The table below lists the effective electron mass and effective hole mass of 12 crystals of space group R3m that contain oxygen. I calculate all values with PBEsol in VASP.

\begin{tabular}{lrr}
\hline
crystal & electron mass (mₑ) & hole mass (mₑ) \\
\hline
Zn2Al2CdO6 & 0.29 & 1.1 \\
CaZn3O4 & 0.21 & 1.0 \\
SrZrO3 & 0.66 & 1.3 \\
CsLiTa2O6 & 0.69 & 1.6 \\
YAgSO & 0.26 & 0.5 \\
K3LiNb4O12 & 0.76 & 1.5 \\
KSiAsO & 0.33 & 1.0 \\
Ca2ZrSnO6 & 0.42 & 1.4 \\
MgZn2Ga2O6 & 0.22 & 0.9 \\
ScSbO3 & 0.59 & 1.7 \\
BaCaTi2O6 & 0.93 & 1.2 \\
SnSiO4 & 0.59 & 3.1 \\
\hline
\end{tabular}

The effective hole mass and the effective electron mass mostly go together. A larger effective hole mass usually comes with a larger effective electron mass. Compare ScSbO3 with BaCaTi2O6. The effective hole mass is 1.7 mₑ for ScSbO3 and 1.2 mₑ for BaCaTi2O6. The effective electron mass is 0.59 mₑ and 0.93 mₑ. So ScSbO3 has the larger effective hole mass and yet the smaller effective electron mass. YAgSO has the smallest effective hole mass, 0.5 mₑ, and SnSiO4 the largest, 3.1 mₑ.